This table contains 18 films with (10-10) faces. Their density of states near the Fermi level and work function were not taken from experiment but calculated with PBEsol in Quantum ESPRESSO.

```
crystal	crystal structure	film	DOS within 0.2 eV of the Fermi level (states/eV per atom)	work function (eV)
Pt2Ge(10-10)	P-62m	17.6 Å	0.27	5.2
HfTiN2(10-10)	P-3m1	5.3 Å	0.30	4.0
Ta2NbN3(10-10)	P-62m	18.0 Å	0.31	4.7
Pd3Te4Se2(10-10)	–	10 Å, Se at the surface	0.40	5.3
Zr2TaC3(10-10)	P-3m1	11.2 Å	0.40	3.6
CuSn(10-10)	NiAs type	14.3 Å	0.43	4.4
MnPdGe(10-10)	P-62m	10.1 Å	0.45	4.6
Hf2TiN3(10-10)	P-3m1	8.1 Å	0.46	4.1
Be2Fe(10-10)	P6_3/mmc	7.2 Å	0.46	4.9
HfMoP(10-10)	P-62m	17.8 Å	0.48	4.0
In3Ni2(10-10)	P-3m1	7.5 Å	0.49	4.4
NiTe2(10-10)	–	10 Å, Te at the surface	0.54	4.8
MnSb(10-10)	NiAs type	10.3 Å	0.59	4.6
VBe2(10-10)	P6_3/mmc	11.3 Å	0.63	4.1
InAuO2(10-10)	R-3m	5.7 Å	0.67	5.7
NbCu(10-10)	NiAs type	13.8 Å	0.70	4.8
ZrAlNi(10-10)	P-62m	5.9 Å	0.92	3.7
NiPt(10-10)	R-3m	3.9 Å	1.80	5.3
```

The highest density of states near the Fermi level in the table is found for NiPt(10-10) (1.80 states/eV per atom), the lowest for Pt2Ge(10-10) (0.27 states/eV per atom). In this table, the work function does not follow the density of states near the Fermi level in any clear way. A mean density of states near the Fermi level of 0.94 states/eV per atom is obtained for the 4 crystals that contain nickel, compared with 0.47 states/eV per atom for the others.